# Table of minimum optical phonon frequency, maximum zone-centre phonon frequency without LO shift, formation energy and bulk modulus for crystals that contain aluminium

I calculated the minimum optical phonon frequency, maximum zone-centre phonon frequency without LO shift, formation energy and bulk modulus of 6 crystals that contain aluminium with PBE in VASP 6.6.1, and the table below lists the results.

| crystal | min. optical phonon at Γ (cm⁻¹) | max. phonon at Γ, no LO shift (cm⁻¹) | formation energy (eV/atom) | bulk modulus (GPa) |
|---|---|---|---|---|
| AlFe2Mo (Heusler) | 190.25 | 342 | -0.19 | 225.61 |
| Sc2AlGaN4 (R3m) | 105.90 | 688 | -1.20 | 208.95 |
| AlInB2N4 (Pm) | 87.12 | 1144 | -0.56 | 177.02 |
| RbAlO2 (Pna2_1) | 35.85 | 893 | -2.54 | 62.36 |
| AlGa3Sb4 (P3m1) | 35.23 | 308 | -0.15 | 45.13 |
| InAlN2 (P4/mmm) | -163.07 | 613 | -0.17 | 195.52 |

The formation energy runs from -2.54 eV/atom for RbAlO2 up to -0.15 eV/atom for AlGa3Sb4. I see a tendency for the formation energy to be lower where the maximum zone-centre phonon frequency without LO shift is higher. Compare AlInB2N4 and Sc2AlGaN4. The maximum zone-centre phonon frequency without LO shift of AlInB2N4 is higher (1144 cm⁻¹ against 688 cm⁻¹), and still its formation energy is higher (-0.56 eV/atom against -1.20 eV/atom).

A note on the phonon frequencies: I list imaginary frequencies as negative numbers. Where one appears, the structure is not stable in this form.